# Volume per atom, transverse speed of sound and longitudinal speed of sound of crystals of two elements

Each row of the table is one of 11 crystals of two elements, and the columns give the volume per atom, transverse speed of sound and longitudinal speed of sound. These values were obtained by calculation with LDA in GPAW 26.7.0.

```
crystal    structure  volume per atom (Å³)  transverse speed of sound (km/s)  longitudinal speed of sound (km/s)
Li2Y     cubic Laves                21.928                              1.84                               3.891
CaO        rock salt                13.137                              4.94                               8.288
LaNi2    cubic Laves                15.277                              1.99                               4.386
LaPd3     Cu3Au type                17.457                              2.25                               4.468
CdTe     zinc blende                32.552                              1.61                               3.341
GaAs     zinc blende                22.335                              2.88                               5.027
Au3N       ReO3 type                18.956                              1.41                               3.555
HfC        rock salt                12.001                              3.87                               6.350
AlCo3     Cu3Au type                10.431                              3.45                               6.728
NbRh          P4/mmm                15.003                              2.94                               5.931
WSe3       ReO3 type                28.554                              2.32                               4.659
```

For volume per atom, the table runs from 10.431 Å³ for AlCo3 up to 32.552 Å³ for CdTe. Sort the rows by longitudinal speed of sound and the volume per atom mostly drops as you go, so a higher longitudinal speed of sound usually means a smaller volume per atom. GaAs and LaNi2 run against this tendency. GaAs has the higher longitudinal speed of sound of the two (5.027 km/s and 4.386 km/s), while its volume per atom is larger (22.335 Å³ and 15.277 Å³).